Each row holds one of 9 crystals of four elements. The columns give effective hole mass and band gap. The values come from calculations with PBE in CP2K. With PBE, calculated band gaps usually fall short of experiment.

```
crystal      structure  hole mass (mₑ)  band gap (eV)
Ba4Cu2Se3O3         Cm            0.33           0.34
Os2P2NF             Pc            0.73           0.42
LuGaAg2O4          P-1            1.41           1.04
Ga2B3P2N3           Cm            0.36           1.16
Sr2HfTiO6         P4/m            1.24           2.36
K2Y2S3O             Pm            0.67           2.36
Li4ZrS3O        Cmc2_1            1.21           2.63
ZrHfSn2O8          I-4            2.16           2.91
Sr2WMoO8           I-4            2.65           3.94
```

Of the crystals in the table, Sr2WMoO8 has the largest effective hole mass, at 2.65 mₑ. The smallest effective hole mass belongs to Ba4Cu2Se3O3, at 0.33 mₑ. A larger band gap mostly goes with a larger effective hole mass. This is a tendency, not a strict rule. One exception is K2Y2S3O. Its band gap of 2.36 eV exceeds the 1.04 eV of LuGaAg2O4. Its effective hole mass, 0.67 mₑ, is nevertheless smaller than the 1.41 mₑ of LuGaAg2O4. Another departure from the tendency involves Ga2B3P2N3 and Os2P2NF. Of the two, Ga2B3P2N3 has the larger band gap (1.16 eV versus 0.42 eV). Its effective hole mass is smaller, however, with 0.36 mₑ versus 0.73 mₑ for Os2P2NF.